This step of the workflow collects the density of states near the Fermi level, maximum shift of a host atom and defect formation energy of 9 point defects in crystals that contain selenium, each calculated with r2SCAN+D3(BJ) using the unnamed plane-wave code.

```
crystal,crystal structure,defect,DOS within 0.4 eV of the Fermi level (states/eV per atom),max. shift of a host atom (Å),defect formation energy (eV)
HfPtTe2Se2,P3m1,"Te interstitial, cell of 25 atoms",0.31,0.341,2.799
AuSe,C2/m,"Au vacancy (2-fold site), cell of 23 atoms",0.18,1.032,1.142
Hf2TeSeS2,P3m1,"Te interstitial, cell of 25 atoms",0.14,1.367,2.825
TaNb3Se4S4,P3m1,"S interstitial, cell of 37 atoms",0.57,0.290,1.706
NbWSe4,P-6m2,"Se interstitial, cell of 55 atoms",0.26,1.201,2.223
Zr3TiTe7Se,P3m1,"Zr vacancy (site 3 of 3), cell of 35 atoms",0.42,0.943,5.436
PdPt5Se12,C2/m,"Pt interstitial, cell of 37 atoms",0.31,1.403,1.609
Bi3Se4,R-3m,"Bi-on-Se antisite (3-fold site), cell of 28 atoms",0.27,0.168,-0.364
Sb8Se3,R-3m,"Sb vacancy (site 3 of 4), cell of 43 atoms",0.22,0.282,0.140
```

The values in the table do not show any clear tendency linking the maximum shift of a host atom with the density of states near the Fermi level. Of the crystals in the table, the S interstitial in TaNb3Se4S4 has the highest density of states near the Fermi level, at 0.57 states/eV per atom, and the Te interstitial in Hf2TeSeS2 has the lowest, at 0.14 states/eV per atom.